# Calculated maximum zone-centre phonon frequency without LO shift and Fermi velocity for a set of crystals of the Cu3Au type

Below are PBEsol values of maximum zone-centre phonon frequency without LO shift and Fermi velocity for 11 crystals of the Cu3Au type, obtained with VASP 6.6.1.

| crystal | max. phonon at Γ, no LO shift (cm⁻¹) | mean Fermi velocity (×10⁵ m/s) |
|---|---|---|
| Ni3Sn | 262 | 1.5 |
| Ti3In | 247 | 2.2 |
| ZnCu3 | 240 | 10.3 |
| YNi3 | 240 | 2.1 |
| TaMo3 | 222 | 3.5 |
| NbRh3 | 221 | 5.4 |
| PdIr3 | 216 | 3.7 |
| NbIr3 | 174 | 6.1 |
| YIn3 | 166 | 7.2 |
| MgIn3 | 165 | 12.8 |
| CaTl3 | 144 | 9.0 |

MgIn3 has the highest Fermi velocity (12.8 ×10⁵ m/s), Ni3Sn the lowest (1.5 ×10⁵ m/s). Maximum zone-centre phonon frequency without LO shift and Fermi velocity tend to move in opposite directions across the table. Counter to this, the Fermi velocity of ZnCu3 (10.3 ×10⁵ m/s) is higher than that of PdIr3 (3.7 ×10⁵ m/s), although ZnCu3 has the higher maximum zone-centre phonon frequency without LO shift (240 cm⁻¹ against 216 cm⁻¹). For YIn3 and MgIn3, the maximum zone-centre phonon frequencies without LO shift are close (166 cm⁻¹, 165 cm⁻¹), the Fermi velocities distinctly apart (7.2 ×10⁵ m/s, 12.8 ×10⁵ m/s).